## The effective electron mass and effective hole mass of crystals of space group Pmm2 that contain sulfur

This table covers 13 crystals of space group Pmm2 that contain sulfur. Their effective electron mass and effective hole mass were obtained from calculations with PBE in CP2K 2026.2. The column for mean atomic mass reflects only the formula of each crystal, not any calculated property.

```
crystal	mean atomic mass (u)	electron mass (mₑ)	hole mass (mₑ)
ZnPbSeS	95.90	0.32	0.565
ZrHf3S8	73.60	0.50	0.393
ZnCd3Te2SeS	96.11	0.06	0.137
MgZn5S6	45.30	0.18	0.398
Zn2Cd2Te2SeS	90.23	0.07	0.143
Cd4Te2SeS	101.98	0.05	0.128
Zn3CdTe2SeS	84.35	0.08	0.183
Pb2SeS	131.36	0.15	0.123
Zn4Te2SeS	78.47	0.09	0.202
MgCd2SnS4	62.01	0.38	0.913
ZnCdSeS	72.21	0.10	0.233
Zr3HfS8	59.05	0.29	0.388
BaTiH2S2	41.89	0.53	0.315
```

The effective electron mass is largest for BaTiH2S2, with 0.53 mₑ, and smallest for Cd4Te2SeS, with 0.05 mₑ. The effective hole mass and the effective electron mass tend to rise together in this table. ZnPbSeS has a larger effective hole mass than BaTiH2S2 (0.565 mₑ against 0.315 mₑ), yet its effective electron mass is smaller, at 0.32 mₑ against 0.53 mₑ. A mean effective electron mass of 0.12 mₑ applies to the 8 crystals that contain selenium, while the rest average 0.38 mₑ. A close match in effective hole mass between ZrHf3S8 (0.393 mₑ) and Zr3HfS8 (0.388 mₑ) does not extend to the effective electron mass, which is 0.50 mₑ and 0.29 mₑ respectively.